For 6 crystals that contain barium, the elastic constant C33 and Debye temperature were calculated in UPET 0.3.1 with PET-OMat-S+D3(BJ), and the table collects the results. The mean atomic mass came from the formula, not from the calculations.

```
crystal	C33 (GPa)	mean atomic mass (u)	elastic Debye temperature (K)
BaCl2 (P-62m)	51.00	69.41	211
BaHfFe2O6 (R3)	193.15	52.35	424
BaTa2Nb2O11 (R-3m)	108.50	53.81	342
BaNb2P2O11 (R-3m)	96.36	35.07	478
Ba2PI (R-3m)	37.64	108.13	174
BaCa2AsP (P4mm)	43.14	64.68	167
```

A higher Debye temperature tended to go with a lower mean atomic mass. BaCl2 and BaCa2AsP went against this. BaCl2 had the higher Debye temperature, 211 K against 167 K, but its mean atomic mass, 69.41 u, was higher than the 64.68 u of BaCa2AsP. For Debye temperature, the extremes were BaNb2P2O11 at 478 K and BaCa2AsP at 167 K. The mean Debye temperature was 415 K for the 3 crystals that contain oxygen, against 184 K for the rest.